For 9 crystals that contain phosphorus, the table gives the densities that PBE calculations in VASP yield. The calculations do not produce the mean atomic mass. It follows from the formula.

```
crystal   structure  mean atomic mass (u)  density (g/cm³)
LiTi2P3       P-3m1                 32.60              3.3
Sc4BP3        P-3m1                 35.44              3.2
Ga3PN2         P3m1                 44.69              5.1
AsP2          P-4m2                 45.62              3.0
Zr3PN3        Pm-3m                 49.52              5.3
Zn3P     Cu3Au type                 56.78              6.0
Ga2P         P6/mmm                 56.81              5.2
P2Te           Cmmm                 63.18              4.2
Ta3P2          Fmmm                120.96             12.6
```

When we move to crystals whose density is higher, the mean atomic mass mostly becomes higher too. Zr3PN3 runs against this tendency: its density is higher than that of P2Te (5.3 g/cm³ against 4.2 g/cm³), yet its mean atomic mass is lower (49.52 u against 63.18 u). Although the atoms of P2Te are heavier, it is the less dense of the two, because they take up more room: 24.7 Å³ per atom against 15.5 Å³ for Zr3PN3. The comparison of LiTi2P3 with AsP2 shows the same kind of departure. With 3.3 g/cm³ against 3.0 g/cm³, LiTi2P3 has the higher density, but its mean atomic mass of 32.60 u is lower than that of AsP2, which is 45.62 u. Why is AsP2 less dense than LiTi2P3 even though its atoms are heavier? Its atoms take up more room, 25.4 Å³ per atom against 16.3 Å³, and this explains the result.